This table collects calculated formation energy, maximum atomic spin moment and volume per atom for 12 crystals that contain fluorine. The method throughout is PBE+U, and the program is VASP. The mean atomic mass needs no calculation of this kind, since it is fixed by the formula of each crystal.

```
crystal             mean atomic mass (u)  formation energy (eV/atom)  max. spin moment of an atom (μB)  volume per atom (Å³)
Li6Mn2GeF18 (P321)                 20.97                      -2.937                              2.97                 10.94
Na2AlNiF7 (Imma)                   24.06                      -3.185                              1.84                 12.27
CdFeF4 (I4/mcm)                    40.71                      -2.495                              3.79                 13.05
KCrF4 (Fd-3m)                      27.85                      -2.732                              2.96                 13.33
Sc4Ni3O6F6 (I-43m)                 29.78                      -2.886                              1.81                 13.99
Na5NiF8 (C2/m)                     23.26                      -2.683                              2.33                 14.62
CsMnSnF7 (Cmcm)                    43.95                      -2.953                              4.69                 16.24
K2Ni3SnF12 (R-3m)                  33.39                      -2.640                              1.84                 16.28
RbK3Mn2F12 (P-4m2)                 30.03                      -2.912                              2.97                 16.82
FeAg4F7 (F-43m)                    51.69                      -1.671                              4.40                 18.85
Cs2Mn3SnF12 (R-3m)                 43.18                      -2.988                              4.67                 19.03
Cs4Fe3HgF12 (R-3m)                 56.39                      -2.627                              4.37                 20.25
```

Of the crystals listed, CsMnSnF7 has the largest maximum atomic spin moment, at 4.69 μB, and Sc4Ni3O6F6 has the smallest maximum atomic spin moment, at 1.81 μB. Broadly, the mean atomic mass follows the maximum atomic spin moment: a larger maximum atomic spin moment mostly goes with a higher mean atomic mass.

One exception is Li6Mn2GeF18. Its maximum atomic spin moment is larger than that of Sc4Ni3O6F6 (2.97 μB against 1.81 μB), yet its mean atomic mass is lower (20.97 u against 29.78 u). A mean maximum atomic spin moment of 1.96 μB is found for the 4 crystals that contain nickel, against 3.85 μB for all other crystals in the table.